The following table summarises the surface energy, work function and density of states near the Fermi level of 9 films with (11-20) faces that contain carbon, each calculated with PBEsol as implemented in the unnamed plane-wave code.

```
crystal            crystal structure   film  surface energy (J/m²)  work function (eV)  DOS within 0.2 eV of the Fermi level (states/eV per atom)
TaSi3Ge2C2(11-20)               P3m1  8.4 Å                  0.761                 4.6                                                       0.30
TiV2C2(11-20)                   R-3m  8.8 Å                  3.566                 3.6                                                       0.61
TiWC2(11-20)                    R-3m  6.1 Å                  3.366                 4.3                                                       0.44
TaNbC2(11-20)                  P-6m2  9.3 Å                  2.473                 4.2                                                       0.36
TiCrC2(11-20)                   R-3m  7.3 Å                  3.139                 4.4                                                       0.57
W2CO(11-20)                     P3m1  8.8 Å                  0.639                 4.6                                                       0.35
Ti2VCN2(11-20)                  P3m1  4.4 Å                  3.215                 3.7                                                       0.55
ZrTa2C3(11-20)                 P-3m1  9.6 Å                  3.589                 3.8                                                       0.35
Si3GeSn2C4(11-20)                R3m  6.8 Å                  1.395                 4.5                                                       0.18
```

In most cases, a higher surface energy goes together with a smaller work function. A comparison of TiWC2(11-20) with TaNbC2(11-20) runs against this tendency: TiWC2(11-20) has a higher surface energy (3.366 J/m² against 2.473 J/m²), and yet its work function, 4.3 eV, is larger than the 4.2 eV of TaNbC2(11-20). At the two ends of the range in surface energy are ZrTa2C3(11-20), with 3.589 J/m², and W2CO(11-20), with 0.639 J/m².